# Calculated minimum direct gaps of crystals that contain oxygen

Using VASP with QSGW, we calculated the minimum direct gaps of 12 crystals that contain oxygen. Here are the numbers. All calculations start from structures relaxed with r2SCAN. The mean atomic mass column is derived from the formula alone and is not part of the computed results.

\begin{tabular}{lrrr}
\hline
crystal & structure & minimum direct gap (eV) & mean atomic mass (u) \\
\hline
MgO & rock salt & 8.95 & 20 \\
Zr2SiGeO8 & I-4m2 & 8.50 & 34 \\
GeO2 & P3\_121 & 7.94 & 35 \\
CaO & rock salt & 7.90 & 28 \\
SrO & rock salt & 6.64 & 52 \\
CaMoO4 & I4\_1/a & 6.41 & 33 \\
KNbO3 & R3m & 5.76 & 36 \\
SrO & P6\_3/mmc & 5.62 & 52 \\
YCuO2 & P6\_3/mmc & 5.29 & 46 \\
ScSbO4 & Cmmm & 4.83 & 38 \\
Sc2ZrPbO6 & R32 & 4.44 & 48 \\
SnO2 & rutile & 3.93 & 50 \\
\hline
\end{tabular}

The largest minimum direct gap in the table belongs to MgO (8.95 eV), and the smallest to SnO2 (3.93 eV). On the whole, the mean atomic mass goes down as the minimum direct gap goes up: where the minimum direct gap is larger, the mean atomic mass is mostly lower. For SrO (rock salt) against ScSbO4 it works the other way: the larger minimum direct gap belongs to SrO (rock salt) (6.64 eV against 4.83 eV), but the mean atomic mass of SrO (rock salt) is higher (52 u against 38 u). We see this again when comparing SrO (P6_3/mmc) with Sc2ZrPbO6. The minimum direct gap is 5.62 eV for SrO (P6_3/mmc) and 4.44 eV for Sc2ZrPbO6, and the mean atomic mass is 52 u and 48 u respectively, so SrO (P6_3/mmc) combines the larger minimum direct gap with the higher mean atomic mass of the two. We can follow one group of the periodic table in the series MgO 8.95 eV, CaO 7.90 eV, SrO (rock salt) 6.64 eV. With each step down, the minimum direct gap drops.